## Films with (110) faces: density of states near the Fermi level and work function

Listed below are 8 films with (110) faces. For each, the density of states near the Fermi level and work function were obtained by calculation with LDA in GPAW 26.7.0. The structures used here are those obtained earlier by relaxation with PBEsol.

```
crystal        crystal structure                     film  DOS within 0.2 eV of the Fermi level (states/eV per atom)  work function (eV)
MoB4(110)                   Immm                    7.6 Å                                                       0.26                5.29
HfTaC2(110)               P4/mmm                    4.5 Å                                                       0.28                3.47
TaC(110)             zinc blende                   15.3 Å                                                       0.37                4.39
NaBi(110)                      –  14 Å, Na at the surface                                                       0.45                3.35
Cu2AuSn3(110)               C2/m                    4.1 Å                                                       0.48                4.50
YCdPt(110)                  I4mm                   12.9 Å                                                       0.49                4.10
WMoN(110)                 I4_1md                    6.0 Å                                                       0.83                4.53
VIr(110)                       –   8 Å, Ir at the surface                                                       1.32                5.10
```

The density of states near the Fermi level gives no reliable indication of the work function in this set. Of all crystals listed, VIr(110) has the highest density of states near the Fermi level (1.32 states/eV per atom) and MoB4(110) the lowest (0.26 states/eV per atom).